# Films that contain barium: electron affinity, ionisation energy and band gap

Calculations with PBE+D3(BJ) in Quantum ESPRESSO 7.5 gave electron affinity, ionisation energy and band gap for 6 films that contain barium, as tabulated below. Structural relaxation was done separately, with PBEsol, before these runs.

| crystal | crystal structure | film | electron affinity (eV) | ionisation energy (eV) | band gap (eV) |
|---|---|---|---|---|---|
| BaSrO4(100) | Pmn2_1 | 10.1 Å | 1.00 | 3.39 | 2.39 |
| BaSrZnAs2(11-20) | P3m1 | 8.7 Å | 2.77 | 3.68 | 0.91 |
| BaS(110) | rock salt | 11.2 Å | 2.07 | 3.71 | 1.64 |
| Ba2CaB2O6(100) | C2/m | 12.6 Å | 1.05 | 4.01 | 2.96 |
| BaCa2S3(11-20) | P-3m1 | 8.3 Å | 2.03 | 4.25 | 2.21 |
| BaZn2As2(101) | I4/mmm | 11.7 Å | 4.00 | 4.40 | 0.39 |

Values of electron affinity range from 1.00 eV for BaSrO4(100) to 4.00 eV for BaZn2As2(101). The table shows a tendency for electron affinity to be smaller where band gap is larger. Ba2CaB2O6(100) and BaSrO4(100) run against this tendency. Ba2CaB2O6(100) has the larger band gap, 2.96 eV against 2.39 eV, yet its electron affinity is larger: 1.05 eV against 1.00 eV.